Comparing Fermi velocity and density of states near the Fermi level across crystals of three elements

Below are 9 crystals of three elements. Their Fermi velocity and density of states near the Fermi level come from calculations with PW91, run in FLEUR. The crystal structures were relaxed beforehand with PBEsol, a different method from the one used for these values. The mean atomic mass follows from the formula alone. No calculation of the crystal is needed for it.

```
crystal            mean atomic mass (u)  mean Fermi velocity (×10⁵ m/s)  DOS within 0.2 eV of the Fermi level (states/eV per atom)
FeCoNi (P3m1)                        58                            2.45                                                        1.2
TaNiGe2 (I4/mmm)                     96                            2.72                                                        0.8
ScNbGa2 (P4/mmm)                     69                            2.99                                                        0.7
Ti2AlCu (P4/mmm)                     47                            3.02                                                        1.1
GaMoAs (I4mm)                        80                            3.59                                                        0.2
Cd2BiCl (R3m)                       117                            3.89                                                        0.2
Cd2TeSe (P4/mmm)                    108                            4.80                                                        0.3
MgNi2Sn (Heusler)                    65                            6.65                                                        0.5
ZnSnTe2 (R-3m)                      110                            7.74                                                        0.3
```

On the whole, a higher density of states near the Fermi level goes with a lower Fermi velocity in this table. A few crystals may not follow this. Not every pair fits. Compare MgNi2Sn (density of states near the Fermi level 0.5 states/eV per atom, Fermi velocity 6.65 ×10⁵ m/s) with GaMoAs (density of states near the Fermi level 0.2 states/eV per atom, Fermi velocity 3.59 ×10⁵ m/s). The density of states near the Fermi level is higher for MgNi2Sn, and yet the Fermi velocity is higher. For the Fermi velocity, the two ends of the range are ZnSnTe2 and FeCoNi. ZnSnTe2 sits at the top with 7.74 ×10⁵ m/s, and FeCoNi sits at the bottom with 2.45 ×10⁵ m/s.